This section reports calculated values of the mean nearest-neighbour distance, minimum direct gap and surface energy for 9 films that contain silicon. All calculations were carried out in Quantum ESPRESSO at the PBE level.

```
crystal         crystal structure    film  mean nearest-neighbour distance (Å)  minimum direct gap (eV)  surface energy (J/m²)
SiPb(11-20)              wurtzite   8.8 Å                                 2.70                      0.6                    0.5
HfSiC2(11-20)                P3m1   6.7 Å                                 1.94                      1.1                    1.5
CdSiO3(100)                  C2/m  13.5 Å                                 1.76                      2.1                    0.1
Y2Si2O7(110)                 C2/m  10.8 Å                                 1.75                      4.2                    0.9
MgSiO3(100)                  C2/m   6.3 Å                                 1.72                      5.0                    0.1
TaSi2BiO8(100)              I-4m2   3.4 Å                                 1.72                      1.8                    0.7
SnSiO4(110)                C222_1   5.3 Å                                 1.71                      2.8                    0.4
SiGeO4(010)                    Cc   4.4 Å                                 1.66                      4.3                    0.4
SiO2(100)                P4_12_12   5.1 Å                                 1.64                      5.7                    0.6
```

Crystals with a larger minimum direct gap tend to have a smaller mean nearest-neighbour distance, although the relation is not strict. Against this tendency, Y2Si2O7(110) has a larger minimum direct gap than TaSi2BiO8(100) (4.2 eV and 1.8 eV) but a larger mean nearest-neighbour distance (1.75 Å and 1.72 Å).